## Longitudinal speed of sound, volume per atom and elastic constant C44 of crystals of two elements

UPET calculations with PET-MAD-S 1.6 give the longitudinal speed of sound, volume per atom and elastic constant C44 of the 17 crystals of two elements listed here.

| crystal | longitudinal speed of sound (km/s) | volume per atom (Å³) | C44 (GPa) |
|---|---|---|---|
| NaIn2 (P6_3/mmc) | 3.3 | 26.2 | 15 |
| Rh7Sn (Fm-3m) | 5.6 | 14.3 | 147 |
| AlMo3 (P4/mmm) | 5.7 | 15.3 | 58 |
| VN (wurtzite) | 7.4 | 10.7 | 45 |
| LiSb (P4/mmm) | 3.5 | 21.6 | 7 |
| Si9Ge5 (R3m) | 6.5 | 21.0 | 45 |
| AlSb (zinc blende) | 4.5 | 29.6 | 35 |
| SiO2 (rutile) | 11.7 | 7.8 | 256 |
| Zn2Ge (antifluorite) | 4.0 | 17.8 | 32 |
| TiMo2 (I4/mmm) | 5.6 | 16.0 | 63 |
| ScTi5 (P-62m) | 5.4 | 18.6 | 26 |
| WMo (CsCl type) | 4.9 | 15.9 | 96 |
| YPt2 (cubic Laves) | 4.2 | 18.6 | 87 |
| Ge3Sn (P-4m2) | 4.1 | 26.0 | 36 |
| Zr3C2 (P-3m1) | 5.9 | 16.0 | 47 |
| AlRu (CsCl type) | 6.5 | 13.2 | 124 |
| SrPt2 (cubic Laves) | 3.9 | 20.0 | 72 |

Extremes of longitudinal speed of sound: SiO2 at 11.7 km/s and NaIn2 at 3.3 km/s. Crystals with a higher longitudinal speed of sound mostly have a smaller volume per atom. One departure: Si9Ge5 exceeds WMo in longitudinal speed of sound (6.5 km/s against 4.9 km/s), while its volume per atom of 21.0 Å³ is larger than the 15.9 Å³ of WMo.